For 12 crystals that contain aluminium, the volume per atom and shear modulus were calculated with SevenNet-l3i5, using SevenNet 0.13.0, and the results are collected in the following table.

```
crystal      structure  volume per atom (Å³)  shear modulus (GPa)
Zr6AlSb           C2/m                 21.98                22.17
AlIn3N4          Pm-3m                 12.14                94.00
Al2AsP            Ima2                 22.01                35.59
Al5Ni2Cu2Pt       P3m1                 14.42                36.94
ScAlGa2N4           Cm                  9.94                93.54
Al3BSb2As2        Pmm2                 24.23                25.18
LiAlSi          P4/nmm                 17.97                15.82
AlGa2P3           Imm2                 20.81                40.15
Al3BP4           P-43m                 17.74                48.23
Al2GaSb2As          Cm                 28.00                20.56
Al7Co4NiPt2         Pm                 12.58                47.62
Sc2AlGa3N6        P2/m                 10.24                95.46
```

The shear modulus ranges from 15.82 GPa for LiAlSi to 95.46 GPa for Sc2AlGa3N6. In general, the shear modulus decreases as the volume per atom increases, although the correspondence is not strict.

Al2AsP departs from this trend. Its volume per atom is larger than that of LiAlSi (22.01 Å³ against 17.97 Å³), yet its shear modulus is higher (35.59 GPa against 15.82 GPa). Of the crystals in the table, 3 contain nitrogen. Their mean shear modulus is 94.33 GPa, while that of the remaining crystals is 32.47 GPa. LiAlSi and Al3BP4 have nearly the same volume per atom, 17.97 Å³ and 17.74 Å³, yet clearly different values of shear modulus, 15.82 GPa and 48.23 GPa.